Density of states near the Fermi level and work function of films that contain palladium

Listed here are 10 films that contain palladium together with their density of states near the Fermi level and work function. The values were computed with rev-vdW-DF2 in CP2K 2026.2. The structures used were those relaxed previously with PBEsol, a separate method.

| crystal | crystal structure | film | DOS within 0.2 eV of the Fermi level (states/eV per atom) | work function (eV) |
|---|---|---|---|---|
| Ti2ZnPd(110) | P4/mmm | 4.5 Å | 1.7 | 4.70 |
| Ba2PdPtAs2(11-20) | – | 9 Å, Pt at the surface | 0.8 | 3.51 |
| PdPtW(100) | Imm2 | 6.9 Å | 0.8 | 5.10 |
| BaPdAs(11-20) | – | 9 Å, Pd at the surface | 0.7 | 3.38 |
| LuPd3(111) | Cu3Au type | 4.6 Å | 0.6 | 4.43 |
| ZnPdRuPb(110) | P4mm | 9.1 Å | 0.6 | 4.53 |
| PdSi(010) | Pnma | 5.2 Å | 0.4 | 4.71 |
| NiPdSi4(11-20) | R-3m | 3.9 Å | 0.4 | 4.50 |
| PdPtSi2(010) | P2_1/m | 7.1 Å | 0.4 | 4.99 |
| PdSb2(001) | Pa-3 | 12.9 Å | 0.3 | 4.65 |

Among these crystals the work function is largest for PdPtW(100) (5.10 eV) and smallest for BaPdAs(11-20) (3.38 eV). In this table the work function and the density of states near the Fermi level show no clear relation. The work function of Ti2ZnPd(110) is 4.70 eV and that of PdSb2(001) is 4.65 eV, almost equal. Their density of states near the Fermi level, however, differs clearly: 1.7 states/eV per atom against 0.3 states/eV per atom.